Calculated volume per atom, formation energy and bulk modulus for crystals of three elements

For 9 crystals of three elements we calculated the volume per atom, formation energy and bulk modulus with r2SCAN, using VASP 6.6.1, and the results are collected in the table below. The mean atomic mass is not a result of the calculations but follows directly from the formula.

```
crystal           structure  volume per atom (Å³)  mean atomic mass (u)  formation energy (eV/atom)  bulk modulus (GPa)
CsPbI3     cubic perovskite                 51.19                 144.2                       -1.31                  17
Cd2TeSe                P3m1                 32.03                 107.8                       -0.64                  45
InTlSe2              I4/mcm                 28.82                 119.3                       -0.67                  28
CdSiP2                I-42d                 21.23                  50.6                       -0.28                  84
Ga6As5N                P31m                 20.42                  67.2                       -0.40                  84
Ga3P2N                 P3m1                 17.21                  47.5                       -0.33                 104
Rh3Si2Se2              R-3m                 16.16                  74.7                       -0.21                 133
ZrCo2Sn             Heusler                 15.35                  82.0                       -0.43                 161
TiMoN2                 Pmm2                  9.82                  43.0                       -1.26                 334
```

The bulk modulus and the volume per atom broadly move in opposite directions: a higher bulk modulus usually comes with a smaller volume per atom. Cd2TeSe and InTlSe2 go against this tendency: with a bulk modulus of 45 GPa, Cd2TeSe exceeds InTlSe2 (28 GPa) in this respect, yet its volume per atom, 32.03 Å³, is larger than that of InTlSe2, 28.82 Å³.

The mean bulk modulus is 174 GPa among the 3 crystals that contain nitrogen and 78 GPa among those that do not. Across the table, the bulk modulus ranges from 17 GPa for CsPbI3 to 334 GPa for TiMoN2.